Crystals that contain tin: elastic constant C13, volume per atom and longitudinal speed of sound

For 17 crystals that contain tin, the elastic constant C13, volume per atom and longitudinal speed of sound were calculated with PET-MAD-S 1.6+D3(BJ), using UPET 0.3.1. The results are given in the following table.

```
crystal             C13 (GPa)  volume per atom (Å³)  longitudinal speed of sound (km/s)
SnSiO4 (P-42_1m)       166.56                 9.750                               8.481
Mg2SiSnN4 (I-4)        128.92                12.072                               7.889
GeSnO4 (P-42_1m)       157.77                10.585                               7.495
MgSnO3 (R-3)            83.53                11.182                               7.042
Ba2TiSnO6 (P4/mmm)      95.13                13.327                               6.855
Si3Sn3N8 (P-6)          55.53                12.994                               6.652
HfSnO4 (P-42_1m)       158.14                12.242                               6.630
Ba2ZrSnO6 (P4/mmm)      78.85                14.368                               6.627
Si2Ge2SnC (P3m1)        39.75                19.188                               5.825
Sn3N4 (P31c)            83.00                16.844                               5.567
Sn3N4 (P6_3/m)          73.56                16.599                               5.174
TiSnO3 (P4mm)           45.97                13.065                               4.594
TiSnS4 (I-4)            20.98                25.655                               3.429
MgSn2Br6 (P-31m)        27.63                31.024                               3.332
CsRbSnF6 (P3m1)         18.02                17.701                               3.244
CdAg2SnTe4 (I-42m)      39.90                33.382                               3.081
GeSnTe4 (I-4)           19.47                34.981                               2.508
```

The elastic constant C13 ranges from 18.02 GPa for CsRbSnF6 to 166.56 GPa for SnSiO4. The data show that a higher longitudinal speed of sound is usually found alongside a higher elastic constant C13. Against the tendency, HfSnO4 shows a higher elastic constant C13 than MgSnO3 (158.14 GPa against 83.53 GPa) together with a lower longitudinal speed of sound (6.630 km/s against 7.042 km/s). A nearly equal elastic constant C13 (39.75 GPa for Si2Ge2SnC, 39.90 GPa for CdAg2SnTe4) does not bring an equal longitudinal speed of sound here: the values are 5.825 km/s and 3.081 km/s. It should be recorded that calculations of this type do not settle whether the crystals can be made, and some have not been made.